Below are the effective electron mass and formation energy for 9 crystals of space group I4/mmm. I computed every value with PBEsol in Quantum ESPRESSO.

```
crystal,electron mass (mₑ),formation energy (eV/atom)
Ca2SiO4,0.609,-3.06
Sr2CaMgF8,0.557,-3.77
Sr3Al2O6,0.553,-3.00
K2MgCl2F2,0.503,-2.46
Ba2SrCaZr4O12,0.491,-3.34
RbCuO,0.458,-0.96
Ca5Te4O,0.452,-1.74
Mg3Cd2O5,0.229,-1.98
Ba3Zr2S7,0.223,-1.94
```

The formation energy of RbCuO, -0.96 eV/atom, is the highest formation energy here, while that of Sr2CaMgF8, -3.77 eV/atom, is the lowest formation energy. The effective electron mass and the formation energy tend to move in opposite directions in this table, although a few rows break the pattern. Sr3Al2O6 and Ba2SrCaZr4O12 do not fit the trend: effective electron mass 0.553 mₑ against 0.491 mₑ, yet formation energy -3.00 eV/atom against -3.34 eV/atom, so the formation energy of Sr3Al2O6 is higher. RbCuO and Mg3Cd2O5 likewise do not fit. I get a larger effective electron mass for RbCuO (0.458 mₑ) than for Mg3Cd2O5 (0.229 mₑ), and still the formation energy of RbCuO (-0.96 eV/atom) is higher than that of Mg3Cd2O5 (-1.98 eV/atom). Taking only the 3 crystals that contain strontium, I get a mean formation energy of -3.37 eV/atom. The others give -2.02 eV/atom.